Computed net spin moments per atom of crystals that contain vanadium

PBEsol calculations in Quantum ESPRESSO supplied the net spin moments per atom of the 6 crystals that contain vanadium in the following table. The crystal structures had been relaxed beforehand with PBE. Unlike the other quantities, the mean atomic mass requires no calculation beyond the formula.

```
crystal            net moment per atom (μB)  mean atomic mass (u)
Hf2TiVO8 (P-42m)                      0.083                 48.65
Hf2TiVSe8 (Pm)                        0.085                 90.63
MgVAsP (P-6m2)                        0.152                 45.29
HfVO4 (P2_1)                          0.167                 48.90
VPd3 (I4/mmm)                         0.233                 92.55
VSi (zinc blende)                     0.284                 39.51
```

- Whether the net spin moment per atom is high or low tells little about the mean atomic mass of these crystals.
- VSi shows the largest net spin moment per atom in the table (0.284 μB), Hf2TiVO8 the smallest (0.083 μB).
- Dividing the table by whether the crystals contain hafnium gives a mean net spin moment per atom of 0.112 μB for the 3 that do and 0.223 μB for those that do not.